Here we look at 15 crystals of space group R3m that contain carbon. For each one, the table gives the mean nearest-neighbour distance and product of resistivity and mean free path, calculated with r2SCAN using the unnamed code.

```
crystal  mean nearest-neighbour distance (Å)  resistivity × mean free path (×10⁻¹⁶ Ω m²)
TiTaCN                                2.1612                                       8.377
TaNbCN                                2.1866                                       8.871
VMoC2                                 1.9672                                       8.902
VWCS                                  2.1892                                       9.115
TiVC                                  2.0405                                       9.144
TiTaC                                 2.1282                                      10.011
TaMoC2                                2.0368                                      10.030
TaMoCN                                2.1342                                      10.071
TiNbC                                 2.1326                                      10.280
HfNbC                                 2.2110                                      10.726
GaMo2C                                2.2693                                      11.222
TaNbVC2                               2.1416                                      12.469
TaSiC2                                1.9601                                      15.776
Hf2PC                                 2.2516                                      17.303
NbAlC                                 2.0941                                      20.862
```

Among these crystals, the mean nearest-neighbour distance is largest for GaMo2C, where it reaches 2.2693 Å. It is smallest for TaSiC2, at 1.9601 Å. Sorting the crystals by mean nearest-neighbour distance does not bring any order into the product of resistivity and mean free path. In this table, the two properties are not clearly related.

VMoC2 and TaSiC2 have nearly the same mean nearest-neighbour distance, 1.9672 Å and 1.9601 Å, but their product of resistivity and mean free path differs clearly: 8.902 ×10⁻¹⁶ Ω m² against 15.776 ×10⁻¹⁶ Ω m². Consider the series TiVC 2.0405 Å, TiNbC 2.1326 Å, TiTaC 2.1282 Å. Only one element changes here, each time to the next one down the same group. The mean nearest-neighbour distance does not move steadily in one direction along the series.